Here we compare 16 crystals with the Heusler structure. For each one the table gives the entropy at 298 K, Fermi velocity and mean nearest-neighbour distance. The values come from PBEsol calculations in VASP 6.6.1.

```
crystal	entropy at 298 K (J/(K·mol of atoms))	mean Fermi velocity (×10⁵ m/s)	mean nearest-neighbour distance (Å)
MgCdAg2	42.4	13.8	2.852
MgZnAg2	40.3	13.4	2.761
Li2MgIn	29.9	10.1	2.870
LiGa2Rh	31.9	8.3	2.594
HfInCu2	38.9	7.4	2.733
Ga2IrRu	33.0	7.3	2.599
LiGa2Ru	31.1	7.2	2.591
Ni2AgSn	37.7	6.4	2.636
HfZnCu2	37.2	6.1	2.635
ZrCdAg2	42.0	5.5	2.883
YPd2Sn	46.0	5.1	2.898
Al2NiMo	28.0	3.8	2.589
HfGaNi2	36.7	3.6	2.595
TiAlPd2	37.2	3.0	2.675
NbAlCu2	33.8	3.0	2.616
VGaFe2	24.2	2.2	2.444
```

The table shows a trend. The mean nearest-neighbour distance is usually larger in crystals whose entropy at 298 K is higher. An exception is HfZnCu2 against Li2MgIn: HfZnCu2 has the higher entropy at 298 K of the two (37.2 J/(K·mol of atoms) against 29.9 J/(K·mol of atoms)), yet its mean nearest-neighbour distance of 2.635 Å is smaller than that of Li2MgIn (2.870 Å). VGaFe2 shows the lowest entropy at 298 K, 24.2 J/(K·mol of atoms). YPd2Sn shows the highest, 46.0 J/(K·mol of atoms). The mean entropy at 298 K is 40.6 J/(K·mol of atoms) for the 4 crystals that contain silver and 34.0 J/(K·mol of atoms) for all others.